# Computed values of volume per atom and density for crystals that contain niobium

We start with 10 crystals that contain niobium. Their volume per atom and density were calculated with PBEsol in VASP 6.6.1, and the table shows the results. The mean atomic mass in the table is not a calculated result. It follows directly from the chemical formula.

```
crystal        structure  volume per atom (Å³)  density (g/cm³)  mean atomic mass (u)
Ti5NbN6             C2/m                 9.513              6.1                 34.69
Ti2Nb2CN3           Cmmm                10.100              6.9                 41.95
Zr2Nb3N5          I4/mmm                11.014              8.0                 53.12
NbVNi6              Pmm2                11.345              9.1                 62.00
ZrNb3O8             Pmmm                11.967              5.8                 41.49
CaTaNb2O6           Amm2                12.382              6.7                 50.28
Ti2TaNbAl8Ni4       Fmm2                14.206              6.0                 51.26
Nb2PdPtSi2        Pmn2_1                14.884             10.1                 90.58
Nb2W2Mo3             R3m                16.439             12.1                120.19
Ta3NbS10            Pmm2                23.971              4.7                 68.31
```

If you sort the table by volume per atom, you will find that a larger volume per atom generally means a higher mean atomic mass. Look at ZrNb3O8 and Zr2Nb3N5 to see that the rule is not strict: ZrNb3O8 has a larger volume per atom (11.967 Å³ against 11.014 Å³), but a lower mean atomic mass (41.49 u against 53.12 u). It helps to split the table in two. Of the crystals, 3 contain nitrogen, and their mean volume per atom is 10.209 Å³, whereas the other crystals have a mean of 15.028 Å³. The volume per atom ranges from 9.513 Å³ for Ti5NbN6 up to 23.971 Å³ for Ta3NbS10.